Point defects in crystals that contain carbon: maximum gap near the Fermi level and change in volume per atom

This table holds 15 point defects in crystals that contain carbon. The maximum gap near the Fermi level and change in volume per atom shown for each were calculated with r2SCAN in the unnamed code.

```
crystal,crystal structure,defect,max. gap near the Fermi level (eV),change in volume (%)
SrB2C2,I4/mcm,"Ge-doped, cell of 40 atoms",0.551,3.22
Sc4C3,I-43d,"In-doped, cell of 28 atoms",0.633,0.64
Mg2C,antifluorite,"Te-doped, cell of 48 atoms",0.690,4.08
TiSiC2,P3m1,"P-doped, cell of 48 atoms",0.732,2.16
ZrSiC2,P3m1,"N-doped, cell of 48 atoms",0.981,-0.36
ZnCN2,I-42d,"Se-doped, cell of 32 atoms",1.282,5.01
Al4C3,R-3m,"In-doped, cell of 63 atoms",1.764,1.18
Si4GeC5,R3m,"Bi-doped, cell of 40 atoms",1.769,3.37
CsCSN,Pnma,"Ga-doped, cell of 32 atoms",2.056,2.24
MgCN2,R-3m,"Sb-doped, cell of 64 atoms",2.326,3.18
Y2C3N6,C2/m,8.33% As,2.375,23.89
Na2MgC2O6,R-3,"Cl-doped, cell of 44 atoms",2.431,6.87
C,P6_3/mmc,"N-doped, cell of 72 atoms",3.466,0.25
AgBC4N4,P-43m,"As-doped, cell of 40 atoms",3.781,3.02
K2CO3,C2/c,8.33% B,4.232,0.40
```

I find no clear connection between maximum gap near the Fermi level and change in volume per atom among these crystals. No crystal in the table has a maximum gap near the Fermi level above that of K2CO3 with 8.33% B (4.232 eV) or below that of Ge-doped SrB2C2 (0.551 eV).